For 9 crystals that contain iridium, the table reports the shear modulus and Debye temperature as calculated with LDA in Quantum ESPRESSO. The calculations do not produce the mean atomic mass. The formula alone determines it.

```
crystal                shear modulus (GPa)  elastic Debye temperature (K)  mean atomic mass (u)
HfMnIrGe (F-43m)                     79.58                         322.68                 124.6
RhIr (P4/mmm)                       216.30                         479.62                 147.6
TiMnIrGe (F-43m)                    108.95                         430.58                  91.9
NbIr3 (Cu3Au type)                  230.22                         468.46                 167.4
AlIr (CsCl type)                    101.45                         382.48                 109.6
ZrMnIrGe (F-43m)                     78.04                         352.37                 102.8
PtIrSi (half-Heusler)               101.78                         347.18                 138.5
TiIr3 (Cu3Au type)                  194.88                         444.58                 156.1
Nb6IrSn (Pm-3)                       86.03                         369.59                 108.5
```

A higher Debye temperature generally goes along with a higher shear modulus in this table, although the trend is not strict. One exception involves Nb6IrSn and PtIrSi. The Debye temperature of Nb6IrSn (369.59 K) exceeds that of PtIrSi (347.18 K), while its shear modulus (86.03 GPa) is lower than that of PtIrSi (101.78 GPa).